Crystals that contain nickel and their minimum optical phonon frequency, formation energy, elastic constant C13 and elastic constant C44

The table lists the minimum optical phonon frequency, formation energy, elastic constant C13 and elastic constant C44 of 10 crystals that contain nickel. All values were calculated with PET-OMat-S in UPET.

| crystal | min. optical phonon at Γ (cm⁻¹) | formation energy (eV/atom) | C13 (GPa) | C44 (GPa) |
|---|---|---|---|---|
| NiCu3Ru (I4mm) | 91.7 | 0.1663 | 154.1 | 94.5 |
| Al4Ni2Ru2Mo (P3m1) | 76.3 | −0.0666 | 116.0 | 41.2 |
| MnFeNi9Pt (P4mm) | 92.2 | −0.0902 | 148.7 | 122.8 |
| FeNi6Sb (P4/mmm) | 112.6 | −0.0923 | 144.4 | 92.9 |
| Al2NiCu4Ag (R3m) | 67.7 | −0.1522 | 78.3 | 30.9 |
| FeCoNi6 (R-3m) | 81.9 | 0.0712 | 86.5 | 20.3 |
| In2Co3Ni3C2 (P-4m2) | 71.5 | −0.0253 | 133.4 | 50.0 |
| Ni2Cu3Pd4Sn3 (P3m1) | 23.0 | −0.2305 | 95.2 | 10.5 |
| Al2NiRu (P4/mmm) | 160.7 | −0.6860 | 114.4 | 104.7 |
| NiAgIr2 (P3m1) | 26.7 | 0.2249 | 126.8 | 42.2 |

In most cases a higher elastic constant C44 goes with a higher minimum optical phonon frequency. This is a tendency, not a law. Not every pair fits. For NiAgIr2 the elastic constant C44 is 42.2 GPa and the minimum optical phonon frequency is 26.7 cm⁻¹. For FeCoNi6 they are 20.3 GPa and 81.9 cm⁻¹. The minimum optical phonon frequency of NiAgIr2 is lower, although its elastic constant C44 is higher. The elastic constant C44 ranges from 10.5 GPa for Ni2Cu3Pd4Sn3 to 122.8 GPa for MnFeNi9Pt.